**Crystals that contain boron: computed elastic constant C33, effective electron mass and longitudinal speed of sound**

This memo covers 6 crystals that contain boron. For each one the table gives elastic constant C33, effective electron mass and longitudinal speed of sound, as calculated with r2SCAN in the unnamed code.

<table>
<tr><th>crystal</th><th>structure</th><th>C33 (GPa)</th><th>electron mass (mₑ)</th><th>longitudinal speed of sound (km/s)</th></tr>
<tr><td>In5BN6</td><td>P31m</td><td>285.9</td><td>0.06</td><td>6.12</td></tr>
<tr><td>GaAg2BTe4</td><td>I-4</td><td>65.8</td><td>0.10</td><td>3.63</td></tr>
<tr><td>AlGaBAs3</td><td>P3m1</td><td>206.0</td><td>0.12</td><td>5.84</td></tr>
<tr><td>GaAg2BSe4</td><td>I-4</td><td>76.2</td><td>0.13</td><td>3.87</td></tr>
<tr><td>BPO4</td><td>I-4</td><td>177.7</td><td>0.56</td><td>7.39</td></tr>
<tr><td>GaBO3</td><td>R-3c</td><td>297.3</td><td>0.57</td><td>8.63</td></tr>
</table>

Of all the crystals listed, GaBO3 has the highest longitudinal speed of sound (8.63 km/s) and GaAg2BTe4 the lowest (3.63 km/s). In most cases a higher elastic constant C33 goes along with a higher longitudinal speed of sound. In5BN6 and BPO4 are a case where it does not hold. In5BN6 has 285.9 GPa for elastic constant C33 and BPO4 has 177.7 GPa, yet the longitudinal speed of sound of In5BN6 is lower, at 6.12 km/s against 7.39 km/s.